In this example, 8 crystals of space group P-6m2 are compared. Their band gaps were calculated with MS2, using VASP. The crystal structures used here had been relaxed beforehand with a different method, rev-vdW-DF2. The mean atomic mass is not calculated in the same way as the other columns. It is obtained from the formula alone.

```
crystal,band gap (eV),mean atomic mass (u)
TaNbTe4,0.000,131
WMoTe4,0.774,132
CdPbSeS,0.000,108
In2BiBr,0.000,130
In2AsBr,0.328,96
WMoSe4,1.008,99
WMoS4,1.030,68
MgPbSeS,1.328,86
```

In general, the band gap tends to be smaller where the mean atomic mass is higher. This is a tendency, not a strict rule. Not all crystals follow the trend, as WMoTe4 and CdPbSeS show. The mean atomic mass is higher for WMoTe4 (132 u versus 108 u), but the band gap of WMoTe4, 0.774 eV, is larger than that of CdPbSeS, 0.000 eV.

A mean band gap of 0.937 eV is found for the 3 crystals that contain molybdenum, and one of 0.331 eV for all the others. A single element is replaced by the next one down its group in the series WMoS4 1.030 eV, WMoSe4 1.008 eV, WMoTe4 0.774 eV. At each step, the band gap falls. WMoTe4 and In2BiBr have nearly the same mean atomic mass, 132 u and 130 u, but clearly different values of band gap: 0.774 eV for WMoTe4 and 0.000 eV for In2BiBr.